### Computed bulk modulus, elastic constant C13 and elastic constant C33 of crystals of space group P3m1 that contain tin

Here we list bulk modulus, elastic constant C13 and elastic constant C33 for 10 crystals of space group P3m1 that contain tin. The calculations used PET-OMat-S and were run in UPET 0.3.1.

```
crystal     bulk modulus (GPa)  C13 (GPa)  C33 (GPa)
Si5Ge2SnC4              120.00       83.0      267.3
CuPd2Sn                 104.02      102.8      183.5
Cu2Ag7Sn3                73.28       49.8      127.7
InPdSn                   63.92       32.0      150.8
Si2Sn                    61.26       28.4      132.1
Si5Sn3                   57.01       36.0      116.5
CdSnSbN                  47.36       28.9       89.8
SiSn2                    43.96       22.1       91.7
AuSnBi                   42.41       39.2       47.0
KNaSn7                   30.03       24.5       38.5
```

Si5Ge2SnC4 has the highest bulk modulus in the table, 120.00 GPa. KNaSn7 has the lowest bulk modulus, 30.03 GPa. Sorting by elastic constant C33 roughly sorts by bulk modulus too. Crystals with a higher elastic constant C33 mostly have a higher bulk modulus. One exception is InPdSn. It has a higher elastic constant C33 than Cu2Ag7Sn3 (150.8 GPa against 127.7 GPa), but its bulk modulus is lower (63.92 GPa against 73.28 GPa).